The mean nearest-neighbour distance, surface energy and work function given here for 15 films with (100) faces come from PBE calculations in the unnamed code.

```json
[
  {"crystal": "MgZnO2(100)", "crystal structure": "Cmmm", "film": "11.8 Å", "mean nearest-neighbour distance (Å)": 1.9345, "surface energy (J/m²)": 2.7, "work function (eV)": 5.9},
  {"crystal": "ZrHfCN(100)", "crystal structure": "Pmn2_1", "film": "4.8 Å", "mean nearest-neighbour distance (Å)": 2.1060, "surface energy (J/m²)": 2.7, "work function (eV)": 3.4},
  {"crystal": "Y2Sc2InN5(100)", "crystal structure": "C2/m", "film": "9.6 Å", "mean nearest-neighbour distance (Å)": 2.1595, "surface energy (J/m²)": 2.6, "work function (eV)": 3.1},
  {"crystal": "Co2NiSi6(100)", "crystal structure": "I4/mmm", "film": "7.6 Å", "mean nearest-neighbour distance (Å)": 2.3141, "surface energy (J/m²)": 1.6, "work function (eV)": 5.0},
  {"crystal": "LuRu2Si2(100)", "crystal structure": "I4/mmm", "film": "4.2 Å", "mean nearest-neighbour distance (Å)": 2.4762, "surface energy (J/m²)": 2.2, "work function (eV)": 4.4},
  {"crystal": "Al6Co(100)", "crystal structure": "C2/m", "film": "8.6 Å", "mean nearest-neighbour distance (Å)": 2.4825, "surface energy (J/m²)": 0.9, "work function (eV)": 4.1},
  {"crystal": "Al2GaPtRu2(100)", "crystal structure": "Cmmm", "film": "6.4 Å", "mean nearest-neighbour distance (Å)": 2.5924, "surface energy (J/m²)": 1.9, "work function (eV)": 4.8},
  {"crystal": "LaGa2Ni(100)", "crystal structure": "Cmmm", "film": "10.7 Å", "mean nearest-neighbour distance (Å)": 2.6136, "surface energy (J/m²)": 1.2, "work function (eV)": 3.8},
  {"crystal": "ZrGa3(100)", "crystal structure": "I4/mmm", "film": "4.0 Å", "mean nearest-neighbour distance (Å)": 2.6188, "surface energy (J/m²)": 1.3, "work function (eV)": 3.9},
  {"crystal": "Ag3Pd(100)", "crystal structure": "I4/mmm", "film": "10.3 Å", "mean nearest-neighbour distance (Å)": 2.8409, "surface energy (J/m²)": 1.0, "work function (eV)": 4.5},
  {"crystal": "Hf4CdPt(100)", "crystal structure": "C2/m", "film": "17.3 Å", "mean nearest-neighbour distance (Å)": 2.8753, "surface energy (J/m²)": 2.5, "work function (eV)": 4.2},
  {"crystal": "GePb2(100)", "crystal structure": "I-4m2", "film": "9.3 Å", "mean nearest-neighbour distance (Å)": 2.8831, "surface energy (J/m²)": 0.1, "work function (eV)": 3.8},
  {"crystal": "Ag3Sb(100)", "crystal structure": "Pmmn", "film": "7.4 Å", "mean nearest-neighbour distance (Å)": 2.9350, "surface energy (J/m²)": 0.5, "work function (eV)": 4.6},
  {"crystal": "AlIn6(100)", "crystal structure": "C2/m", "film": "5.8 Å", "mean nearest-neighbour distance (Å)": 3.1317, "surface energy (J/m²)": 0.3, "work function (eV)": 3.9},
  {"crystal": "CsRb4Ca2As3(100)", "crystal structure": "I4/mmm", "film": "10.9 Å", "mean nearest-neighbour distance (Å)": 3.3232, "surface energy (J/m²)": 0.2, "work function (eV)": 2.1}
]
```

MgZnO2(100) has the largest work function in the table (5.9 eV), CsRb4Ca2As3(100) the smallest work function (2.1 eV). Across these crystals, work function and mean nearest-neighbour distance vary without a clear connection.